A table of basal-plane lattice thermal conductivity at 300 K and mean nearest-neighbour distance for crystals of three elements

Here we look at 7 crystals of three elements. Their basal-plane lattice thermal conductivity at 300 K and mean nearest-neighbour distance, as listed below, are results of calculations with PET-OMat-S+D3(BJ), performed in UPET. Unlike the other columns, the mean atomic mass does not come from the calculations but from the formula of each crystal.

| crystal | structure | basal-plane lattice thermal conductivity at 300 K (W/(m K)) | mean atomic mass (u) | mean nearest-neighbour distance (Å) |
|---|---|---|---|---|
| TiGeO4 | I4_1/a | 6 | 30.75 | 1.82 |
| HfGeO4 | I4_1/a | 12 | 52.52 | 1.84 |
| CaMg2N2 | P-3m1 | 17 | 23.34 | 2.20 |
| Al2GaN3 | P-3m1 | 21 | 27.62 | 2.04 |
| Al3InAs4 | I-42m | 23 | 61.93 | 2.48 |
| Al5GaSb6 | P3m1 | 29 | 77.93 | 2.66 |
| NiSi3P4 | I-42m | 38 | 33.36 | 2.19 |

The mean nearest-neighbour distance ranges from 1.82 Å for TiGeO4 to 2.66 Å for Al5GaSb6. In most cases, a crystal whose mean nearest-neighbour distance is larger also has a basal-plane lattice thermal conductivity at 300 K that is higher.

Not every crystal fits this picture. For Al3InAs4 the mean nearest-neighbour distance is 2.48 Å, which is larger than the 2.19 Å of NiSi3P4, but for NiSi3P4 the basal-plane lattice thermal conductivity at 300 K is 38 W/(m K), and that of Al3InAs4, 23 W/(m K), is lower. Although CaMg2N2 and NiSi3P4 have almost equal mean nearest-neighbour distance, 2.20 Å and 2.19 Å, their values of basal-plane lattice thermal conductivity at 300 K are clearly different, 17 W/(m K) and 38 W/(m K).